Values of band gap, lattice parameter a and formation energy in crystals of space group P2 that contain tellurium

All values in the table were calculated with PBEsol using VASP 6.6.1. They cover the band gap, lattice parameter a and formation energy of 9 crystals of space group P2 that contain tellurium.

```
crystal       band gap (eV)   a (Å)  formation energy (eV/atom)
Hg2TeSe               0.370  7.6505                      −0.130
ScGeSbTe4             0.000  7.1702                      −0.384
Zn2TeSe               0.424  7.1159                      −0.378
Zn6TeSe3S2            0.475  6.8882                      −0.497
ZnAgAuGeTe4           0.000  6.2238                      −0.104
Zn2Cd2TeSe2S          0.575  5.8702                      −0.545
AuSbTe2O8             0.658  5.2063                      −0.828
PdPtTe2Se2            0.000  4.9972                      −0.365
NiPdTe2Se2            0.000  4.9710                      −0.307
```

With almost equal formation energies, −0.384 eV/atom and −0.378 eV/atom, ScGeSbTe4 and Zn2TeSe still differ clearly in band gap: 0.000 eV against 0.424 eV. Across the table, the band gap largely falls as the formation energy rises. Hg2TeSe and ScGeSbTe4 do not follow this: Hg2TeSe has the higher formation energy (−0.130 eV/atom against −0.384 eV/atom), but its band gap is larger (0.370 eV against 0.000 eV).